Point defects in crystals that contain boron and their maximum atomic spin moment and maximum gap near the Fermi level

Each row is one of 10 point defects in crystals that contain boron, and the columns give its maximum atomic spin moment and maximum gap near the Fermi level as calculated with PBE using VASP 6.6.1. The structures themselves were relaxed with PBEsol, not with the method used for the values.

```
crystal    crystal structure                                                                defect  max. spin moment of an atom (μB)  max. gap near the Fermi level (eV)
RbBF4                   Cmcm                             F vacancy (site 2 of 2), cell of 35 atoms                             0.303                               5.110
BN                         –                                    B vacancy, sheet, cell of 31 atoms                             0.545                               2.974
Al2B3N5                   C2                             N vacancy (site 2 of 3), cell of 29 atoms                             0.181                               2.104
B3P2N                 Cmc2_1                                             O-doped, cell of 48 atoms                             0.263                               1.086
B3PC6N2                   P1                                             O-doped, cell of 48 atoms                             0.307                               0.675
CsBC7                   Amm2                                           B vacancy, cell of 35 atoms                             0.319                               0.575
BaAl2B2O7                R32                                          Ba vacancy, cell of 47 atoms                             0.147                               4.864
GaBSbAs                  R3m                                          Sb vacancy, cell of 27 atoms                             0.107                               0.530
ScAlB2N4                  Pm                                          Al vacancy, cell of 31 atoms                             0.250                               1.594
BC2N                  P222_1  N vacancy, −0.8% biaxial strain in the (010) plane, cell of 63 atoms                             0.246                               1.104
```

The maximum atomic spin moment does not follow the maximum gap near the Fermi level in any clear way here. The F vacancy in RbBF4 has the largest maximum gap near the Fermi level, 5.110 eV, and the Sb vacancy in GaBSbAs the smallest, 0.530 eV. Mean maximum gap near the Fermi level: 0.785 eV for the 3 crystals that contain carbon, 2.609 eV for all others.